We calculated the band gaps of 10 crystals of space group P3m1 that contain germanium with LDA in GPAW 26.7.0. The results are collected in the table. The crystal structures were relaxed beforehand with r2SCAN. Only the chemical formula is needed for the mean atomic mass, so it is not a result of the calculations.

<table>
<tr><th>crystal</th><th>band gap (eV)</th><th>mean atomic mass (u)</th></tr>
<tr><td>GeSn2Pb</td><td>0.00</td><td>129</td></tr>
<tr><td>Ge6SnC</td><td>0.00</td><td>71</td></tr>
<tr><td>Si3Ge4Sn8Pb</td><td>0.00</td><td>96</td></tr>
<tr><td>TiSi2GeO8</td><td>4.36</td><td>25</td></tr>
<tr><td>Si2Ge5Sn</td><td>0.00</td><td>67</td></tr>
<tr><td>Si7Ge</td><td>0.28</td><td>34</td></tr>
<tr><td>ZrSi2GeO8</td><td>4.16</td><td>29</td></tr>
<tr><td>HfSi2GeO8</td><td>4.13</td><td>36</td></tr>
<tr><td>WSi2GeO8</td><td>2.50</td><td>37</td></tr>
<tr><td>SiGeSn2</td><td>0.00</td><td>85</td></tr>
</table>

- As a tendency, the band gap is smaller for the crystals with a higher mean atomic mass.
- HfSi2GeO8 does not follow this tendency: its mean atomic mass is higher than that of Si7Ge (36 u compared with 34 u), yet its band gap is larger (4.13 eV compared with 0.28 eV).
- A mean band gap of 3.79 eV is found for the 4 crystals that contain oxygen, against 0.05 eV for the remaining ones.